This table holds calculated longitudinal speed of sound and elastic constant C44 for 19 crystals of space group P-6m2. The method is SevenNet-l3i5, the program SevenNet 0.13.0.

```
crystal      longitudinal speed of sound (km/s)  C44 (GPa)
Sc2CdSnO6                                   5.7      46.81
MgCo4Ge                                     5.4      29.02
Sr4Al3GaGe4                                 4.1      20.21
Ca2Sc2As2C                                  5.6      32.38
Ba2Sc2As2C                                  4.1      18.43
RbIn6Ag4                                    2.6       9.08
La2HSeSF                                    4.7      34.85
W2MoN3                                      6.1      69.75
TiCo6Mo                                     5.7      55.69
Sr2Sc2As2C                                  4.7      23.10
NbMoN2                                      7.1      93.93
HfNbC2                                      6.8     145.69
HfTiN2                                      6.7      92.46
EuAl9NiPd                                   5.2      27.51
TiNbAlC                                     6.8      70.43
Mo2GeC                                      5.7      50.76
NbCo6Mo                                     5.8      53.35
CrMo3C2N2                                   7.7      55.08
Sc2NiGeN4                                   6.0      24.87
```

The longitudinal speed of sound is highest for CrMo3C2N2 and lowest for RbIn6Ag4, at 7.7 km/s and 2.6 km/s. As a rule, where the elastic constant C44 is higher, the longitudinal speed of sound is higher too. Compare La2HSeSF with Sc2NiGeN4: elastic constant C44 34.85 GPa against 24.87 GPa, longitudinal speed of sound 4.7 km/s against 6.0 km/s. The elastic constant C44 of La2HSeSF is higher, and still its longitudinal speed of sound is lower. In the series Ca2Sc2As2C 5.6 km/s, Sr2Sc2As2C 4.7 km/s, Ba2Sc2As2C 4.1 km/s, one element moves down its group and the longitudinal speed of sound falls at each step.